Here the calculated band gap, ionisation energy and electron affinity are shown for 12 films with (100) faces. The values come from WC calculations carried out in SIESTA. The crystal structures used here were relaxed beforehand with PBEsol.

| crystal | crystal structure | film | band gap (eV) | ionisation energy (eV) | electron affinity (eV) |
|---|---|---|---|---|---|
| ZnCd2SeS2(100) | Imm2 | 6.1 Å | 2.061 | 5.89 | 3.826 |
| BaCa2As2(100) | Cmc2_1 | 6.9 Å | 0.299 | 2.97 | 2.674 |
| Ca4As2O(100) | I4/mmm | 4.5 Å | 1.665 | 2.81 | 1.149 |
| SnPb2TeSe2(100) | Immm | 8.7 Å | 0.334 | 4.12 | 3.783 |
| BaCdAsF(100) | P4/nmm | 6.6 Å | 0.728 | 3.40 | 2.671 |
| GaIn4Sb5(100) | Imm2 | 9.1 Å | 0.740 | 4.47 | 3.734 |
| Hg5SeS4(100) | I-4m2 | 8.4 Å | 0.929 | 5.53 | 4.604 |
| AlInO3(100) | C2/m | 6.3 Å | 2.572 | 6.84 | 4.273 |
| HfO2(100) | Pca2_1 | 10.4 Å | 4.063 | 7.06 | 2.996 |
| AlB2N3(100) | I-4m2 | 5.4 Å | 1.941 | 5.73 | 3.787 |
| TiCrO4(100) | Pmn2_1 | 4.4 Å | 0.445 | 5.06 | 4.615 |
| MgGeO3(100) | C2/m | 21.3 Å | 1.929 | 6.48 | 4.552 |

Across most of the table, the crystals with a larger band gap are also the ones with a higher ionisation energy. TiCrO4(100) and Ca4As2O(100) are one counterexample. The band gap of Ca4As2O(100) (1.665 eV) is larger than that of TiCrO4(100) (0.445 eV), but the ionisation energy of Ca4As2O(100) (2.81 eV) is lower than that of TiCrO4(100) (5.06 eV). The highest ionisation energy in the table belongs to HfO2(100) (7.06 eV), and the lowest to Ca4As2O(100) (2.81 eV). Taken together, the 3 crystals in the table that contain arsenic have a mean ionisation energy of 3.06 eV. For the other crystals, the mean is 5.69 eV.